## The density and mean nearest-neighbour distance of crystals of space group Immm as calculated

The table below lists the density and mean nearest-neighbour distance of 13 crystals of space group Immm, as I calculated them with PBE in VASP. The column with the mean atomic mass is taken from the formula, not from the calculations.

```
crystal   mean atomic mass (u)  density (g/cm³)  mean nearest-neighbour distance (Å)
Li2TiO3                   18.3             3.46                               1.9899
GaFeF5                    31.5             3.94                               1.9118
Sr2MnO3                   46.4             5.10                               2.1532
Ti5C2N3                   30.5             5.16                               2.1259
AlSb                      74.4             5.31                               2.8617
YSbSe3                    89.5             5.40                               2.8257
InP                       72.9             5.70                               2.7681
ZrHf2S6                   71.2             5.86                               2.6908
TiRu3O8                   39.9             6.17                               1.9436
Zr3C2N                    52.0             6.76                               2.3301
BiSbSe3                  113.5             6.80                               2.9052
Zr3HfC3N                  62.8             8.20                               2.3267
Lu2YN3                    80.1             9.60                               2.3801
```

Crystals with a higher mean atomic mass mostly have a larger mean nearest-neighbour distance as well. The tendency does not hold for GaFeF5 and Li2TiO3. The mean atomic mass of GaFeF5 is higher (31.5 u against 18.3 u), but its mean nearest-neighbour distance (1.9118 Å) is smaller than that of Li2TiO3 (1.9899 Å). The mean nearest-neighbour distance of BiSbSe3, 2.9052 Å, is the largest in the table, and that of GaFeF5, 1.9118 Å, is the smallest.